### Crystals of space group P4/mmm that contain oxygen: calculated lattice parameter a and refractive index at 193 nm

For this exercise we took 6 crystals of space group P4/mmm that contain oxygen and calculated their lattice parameter a and refractive index at 193 nm with PBEsol, using GPAW. The results are in the table.

| crystal | a (Å) | refractive index at 193 nm |
|---|---|---|
| TaAlPb2O6 | 3.9472 | 1.836 |
| TaFePb2O6 | 3.9505 | 1.985 |
| TaRuPb2O6 | 4.0005 | 2.287 |
| NbSnPb2O6 | 4.0690 | 1.992 |
| HfSnPb2O6 | 4.1095 | 2.112 |
| Sr2SiGeO6 | 5.2774 | 2.476 |

As a rule, a larger lattice parameter a went along with a higher refractive index at 193 nm in this table. The rule was a tendency, and it had exceptions. Not all crystals followed this. Compared with TaRuPb2O6, NbSnPb2O6 had a larger lattice parameter a, 4.0690 Å against 4.0005 Å, and still a lower refractive index at 193 nm, 1.992 against 2.287. The refractive index at 193 nm was highest for Sr2SiGeO6 at 2.476 and lowest for TaAlPb2O6 at 1.836.